The shear modulus, density and Poisson's ratio in the following table are calculated values. They were obtained with GFN1-xTB in tblite 0.8.0 for 18 crystals of space group Cm.

| crystal | shear modulus (GPa) | density (g/cm³) | Poisson's ratio |
|---|---|---|---|
| In4AsP3 | 22.3 | 4.8 | 0.345 |
| B6AsP5 | 133.8 | 3.4 | 0.174 |
| Al4GaIn3As2P6 | 27.4 | 3.8 | 0.323 |
| Si2GeSn5 | 19.1 | 5.1 | 0.354 |
| Ga4In2As3P3 | 31.0 | 4.8 | 0.299 |
| Si3Ge3SnC | 40.7 | 4.4 | 0.312 |
| Si4GeC5 | 131.6 | 3.5 | 0.226 |
| AlGa4As4P | 29.9 | 4.6 | 0.277 |
| AlGa3In2AsP5 | 33.2 | 4.1 | 0.295 |
| Ga4SbAs2P | 29.1 | 4.9 | 0.289 |
| Al2AsP | 33.1 | 3.1 | 0.293 |
| AlGaIn2P4 | 32.0 | 3.9 | 0.305 |
| NbMo2S6 | 22.8 | 5.2 | 0.303 |
| AlGaInP3 | 34.0 | 3.7 | 0.295 |
| AlGa4InAs5P | 28.0 | 4.9 | 0.304 |
| Be6Te5Se | 59.5 | 5.2 | 0.220 |
| Si9Ge5 | 41.6 | 3.2 | 0.277 |
| SiGe4Sn5 | 23.1 | 5.4 | 0.341 |

In most cases, the crystals whose shear modulus is higher are those whose Poisson's ratio is lower. Not every pair fits. Take Si3Ge3SnC (shear modulus 40.7 GPa, Poisson's ratio 0.312) and Ga4SbAs2P (shear modulus 29.1 GPa, Poisson's ratio 0.289): Si3Ge3SnC has the higher shear modulus, yet its Poisson's ratio is higher. Of all crystals in the table, Si2GeSn5 has the highest Poisson's ratio (0.354), and B6AsP5 has the lowest Poisson's ratio (0.174). Among the crystals in the table, 3 contain tin. Their mean Poisson's ratio is 0.336, compared with 0.282 for all others.